## Crystals of space group P31m: formation energy, density and mean nearest-neighbour distance

In this section we look at 9 crystals of space group P31m, whose formation energy, density and mean nearest-neighbour distance were calculated with PET-OMAD-S in UPET and are given in the table below. The mean atomic mass in the table is not a result of the calculations but follows directly from the formula.

```
crystal	formation energy (eV/atom)	density (g/cm³)	mean nearest-neighbour distance (Å)	mean atomic mass (u)
Sr3Al6In2CdSb3	-0.1843	4.60	2.80	75.47
Al5InSb6	-0.1055	4.54	2.67	81.69
Cd3Hg3TeSe2S3	-0.3423	6.62	2.57	110.06
Al5InAs6	-0.3870	4.09	2.47	58.27
Al5GaAs6	-0.4061	3.96	2.45	54.51
Hf5NbC3	-0.6889	11.99	2.23	113.49
TaNbN2	-1.3137	11.11	2.08	75.47
Al2GaIn3N6	-0.5124	5.84	1.96	46.02
Al3GaIn2N6	-0.7854	5.26	1.94	38.70
```

- On the whole, crystals with a higher formation energy also tend to have a larger mean nearest-neighbour distance, although the trend is not without exceptions.
- Looking closely, Al5InSb6 and Sr3Al6In2CdSb3 do not fit the pattern. The formation energy is -0.1055 eV/atom for Al5InSb6 and -0.1843 eV/atom for Sr3Al6In2CdSb3, while the mean nearest-neighbour distance is 2.67 Å for Al5InSb6 and 2.80 Å for Sr3Al6In2CdSb3, so the mean nearest-neighbour distance of Al5InSb6 is smaller.
- Of the crystals in the table, Al5InSb6 has the highest formation energy, -0.1055 eV/atom, and TaNbN2 the lowest, -1.3137 eV/atom.